The table lists electron affinity and minimum direct gap for 15 single layers. All values were calculated with PW91 in GPAW. The crystal structures come from an earlier relaxation with PBEsol.

```
crystal    electron affinity (eV)  minimum direct gap (eV)
InCl                          2.4                     2.79
InBr                          2.6                     2.37
InI                           2.6                     2.08
CaMg2Br6                      2.7                     4.68
CaMg2I6                       2.8                     3.72
PbSO4                         3.1                     3.75
SnSO4                         3.3                     4.45
WMoS4                         4.1                     1.81
TaReSe2S2                     4.2                     1.41
AgBiCl4                       4.5                     1.52
KBiCl4                        4.7                     2.86
BiSb3S6                       5.2                     1.09
ZrSeS                         5.4                     0.45
GeSnSe4                       5.5                     0.41
Zr2Se3S                       5.6                     0.99
```

The electron affinity of Zr2Se3S is 5.6 eV, the largest here. The electron affinity of InCl is 2.4 eV, the smallest here. The minimum direct gap mostly runs against the electron affinity. A larger electron affinity tends to mean a smaller minimum direct gap. Compare SnSO4 with InBr. SnSO4 has the larger electron affinity (3.3 eV against 2.6 eV), but its minimum direct gap is larger (4.45 eV against 2.37 eV). A further case runs against the trend. PbSO4 has a larger electron affinity than InI (3.1 eV and 2.6 eV). Even so, the minimum direct gap of PbSO4 is larger than that of InI (3.75 eV and 2.08 eV). Split the table by whether the crystals contain indium. The 3 that do have a mean electron affinity of 2.5 eV. The others average 4.3 eV.